Worked example: Fermi velocity and density of states near the Fermi level for crystals of three elements

The Fermi velocity and density of states near the Fermi level of 11 crystals of three elements are given below. These values come from calculations with optB86b-vdW in VASP. All crystal structures had been optimized with r2SCAN before the calculations. The mean atomic masses require no calculation. They are taken from the formulas.

| crystal | mean Fermi velocity (×10⁵ m/s) | mean atomic mass (u) | DOS within 0.2 eV of the Fermi level (states/eV per atom) |
|---|---|---|---|
| LiGa2Ir (Heusler) | 8.0 | 84.7 | 0.4 |
| ZrTiN2 (P4/mmm) | 7.2 | 41.8 | 0.4 |
| CoPtO2 (R-3m) | 5.6 | 71.5 | 0.2 |
| CoPdO2 (R-3m) | 5.1 | 49.3 | 0.2 |
| TaNbSi2 (R-3m) | 4.8 | 82.5 | 0.6 |
| CoCu2Sn (Heusler) | 3.7 | 76.2 | 0.8 |
| Ta2CN (P3m1) | 3.5 | 97.0 | 0.6 |
| NiPtRu2 (Pmmm) | 2.9 | 114.0 | 1.5 |
| TiInNi2 (Heusler) | 2.8 | 70.0 | 0.9 |
| TaWN2 (P3m1) | 2.6 | 98.2 | 0.8 |
| AlWN2 (P3m1) | 2.4 | 59.7 | 0.7 |

- There is a general trend between the density of states near the Fermi level and the Fermi velocity. It is not strict, but a higher density of states near the Fermi level mostly means a lower Fermi velocity.
- NiPtRu2 and AlWN2 run against this tendency. Although NiPtRu2 has the higher density of states near the Fermi level (1.5 states/eV per atom, compared with 0.7 states/eV per atom for AlWN2), its Fermi velocity of 2.9 ×10⁵ m/s is higher than the 2.4 ×10⁵ m/s of AlWN2.
- The highest Fermi velocity in the table belongs to LiGa2Ir, at 8.0 ×10⁵ m/s. The lowest belongs to AlWN2, at 2.4 ×10⁵ m/s.